**Crystals of space group R-3m that contain silicon and their lattice parameter c and Fermi velocity**

We ran PBE calculations in CP2K for 11 crystals of space group R-3m that contain silicon. The table shows the resulting lattice parameter c and Fermi velocity. No calculation is needed for the mean atomic mass. The formula gives it.

| crystal | c (Å) | mean atomic mass (u) | mean Fermi velocity (×10⁵ m/s) |
|---|---|---|---|
| LaPd2Si | 15.591 | 95.0 | 5.618 |
| Nb2SiC | 19.563 | 56.5 | 4.688 |
| V2SiC | 19.120 | 35.5 | 2.809 |
| ZrMoSi2 | 17.812 | 60.8 | 3.291 |
| TiTaSi2 | 17.790 | 71.2 | 4.121 |
| W2SiC | 20.089 | 101.9 | 4.915 |
| Ta2SiC | 19.817 | 100.5 | 5.254 |
| ZrVSi2 | 16.083 | 49.6 | 2.984 |
| Ti2Si | 14.185 | 41.3 | 2.143 |
| TiMoSi2 | 17.994 | 50.0 | 3.563 |
| Zr2SiC | 20.074 | 55.6 | 5.663 |

Compare the mean atomic mass and Fermi velocity columns. Mostly, where the mean atomic mass is higher, the Fermi velocity is higher too. Take TiTaSi2 and Zr2SiC. The mean atomic mass of TiTaSi2 is higher (71.2 u vs. 55.6 u), but its Fermi velocity is lower (4.121 ×10⁵ m/s vs. 5.663 ×10⁵ m/s). This goes against the trend.